Computed volume per atom, density and extinction coefficient at 589 nm of crystals that contain palladium

The table lists 7 crystals that contain palladium together with their volume per atom, density and extinction coefficient at 589 nm, calculated with r2SCAN in VASP 6.6.1.

| crystal | structure | volume per atom (Å³) | density (g/cm³) | extinction coefficient at 589 nm |
|---|---|---|---|---|
| Ta2Ni5Pd5 | Pmmm | 13.48 | 12.2 | 3.82 |
| Cu2PdPtO4 | P2/m | 11.08 | 9.2 | 3.07 |
| Pd3Sn | Cu3Au type | 16.09 | 11.3 | 4.77 |
| ZrPdF6 | R-3 | 15.04 | 4.3 | 0.01 |
| Ba3PdO4 | I4/mmm | 18.13 | 6.7 | 0.00 |
| Ta2PdO6 | Cmmm | 11.95 | 8.7 | 0.45 |
| V2Ni5Pd5 | Pmmm | 12.73 | 10.1 | 5.23 |

The extinction coefficient at 589 nm and the density tend to rise together across the table. An exception is V2Ni5Pd5 compared with Ta2Ni5Pd5. Although V2Ni5Pd5 has the higher extinction coefficient at 589 nm, 5.23 against 3.82, its density of 10.1 g/cm³ is lower than the 12.2 g/cm³ of Ta2Ni5Pd5.

The mean extinction coefficient at 589 nm is 1.17 over the 3 crystals that contain oxygen and 3.46 over the remaining ones. The extinction coefficient at 589 nm ranges from 0.00 for Ba3PdO4 to 5.23 for V2Ni5Pd5.